We calculate the minimum optical phonon frequency, elastic constant C13 and transverse speed of sound of 14 crystals that contain lanthanum with PBEsol in GPAW, and the table below gives the results.

```
crystal	min. optical phonon at Γ (cm⁻¹)	C13 (GPa)	transverse speed of sound (km/s)
Cs2NaLaCl6 (P4/mmm)	-42	8	1.7
CsLaTe2 (R-3m)	51	19	1.7
LaTlS2 (R-3m)	44	33	1.9
LiLaAg2 (P4/mmm)	-41	40	1.6
LaAgF4 (R-3m)	42	42	1.8
LaAlGa (P-6m2)	74	42	3.0
LaScO3 (P-6m2)	112	52	3.0
LaYO3 (P3m1)	120	90	2.5
LaCeO3 (P3m1)	104	90	2.5
LaLuO3 (P3m1)	99	90	1.9
LaLuO3 (P6_3/mmc)	57	91	2.8
LaMg2TaO6 (R-3)	73	95	3.6
La2LuScO6 (P-6m2)	68	100	3.1
KLaZr2O6 (P4/mmm)	-75	101	4.0
```

The elastic constant C13 is highest for KLaZr2O6, at 101 GPa, and lowest for Cs2NaLaCl6, at 8 GPa. As a tendency, the table pairs a higher elastic constant C13 with a higher transverse speed of sound. The tendency does not hold for LaLuO3 (P3m1) and LaAlGa. Although LaLuO3 (P3m1) has the higher elastic constant C13 of the two, 90 GPa against 42 GPa, its transverse speed of sound of 1.9 km/s is lower than the 3.0 km/s of LaAlGa. The mean elastic constant C13 comes to 89 GPa for the 8 crystals that contain oxygen and to 31 GPa for the others.

Where the phonon table shows a negative frequency, we read it as an imaginary one. It indicates that the structure, in this form, is not stable.